The table lists the lattice parameter a and density of 9 crystals with the bcc structure. All values were calculated with PBEsol+D3(BJ) in GPAW.

```
crystal  a (Å)  density (g/cm³)
Au       3.227             19.5
Bi       3.846             12.2
Ti       3.148              5.1
V        2.923              6.8
Pt       3.090             22.0
Pd       3.052             12.4
Sb       3.666              8.2
Ag       3.178             11.2
Pb       3.825             12.3
```

For density, Pt stands at the top with 22.0 g/cm³. Ti stands at the bottom with 5.1 g/cm³. The density does not follow the lattice parameter a in any clear way here.